For 15 sheets that contain tin, the ionisation energy, band gap and electron affinity listed here come from calculations with PBEsol, carried out in Quantum ESPRESSO 7.5.

```
crystal     ionisation energy (eV)  band gap (eV)  electron affinity (eV)
SnPHO3                        6.08          4.064                   2.015
TiSnO3                        5.39          2.212                   3.181
GeSnSe2                       4.38          0.967                   3.415
SnPb3I8                       5.96          2.084                   3.871
GeSnPb6I16                    5.92          2.038                   3.883
SnPHSe3                       5.30          1.404                   3.899
Pt2SnSe4S2                    5.96          1.689                   4.271
Hf4PtSnS12                    6.34          1.329                   5.013
GeSnBi4Se8                    5.42          0.400                   5.019
SnSe2                         5.99          0.721                   5.264
GeSnS4                        6.48          0.950                   5.529
ZrSn2Se6                      5.85          0.253                   5.600
GeSnSe2S2                     6.04          0.409                   5.630
ZrSnN2Cl2                     7.03          1.348                   5.682
Hf4TiSnS12                    6.32          0.454                   5.863
```

Broadly speaking, a larger electron affinity goes hand in hand with a smaller band gap in this table. Not every crystal follows suit. Although ZrSnN2Cl2 exceeds GeSnBi4Se8 in electron affinity, with 5.682 eV against 5.019 eV, its band gap of 1.348 eV is larger than that of GeSnBi4Se8, which is 0.400 eV. At one end of the range stands SnPHO3, whose band gap of 4.064 eV is the largest here. At the other end is ZrSn2Se6, with 0.253 eV.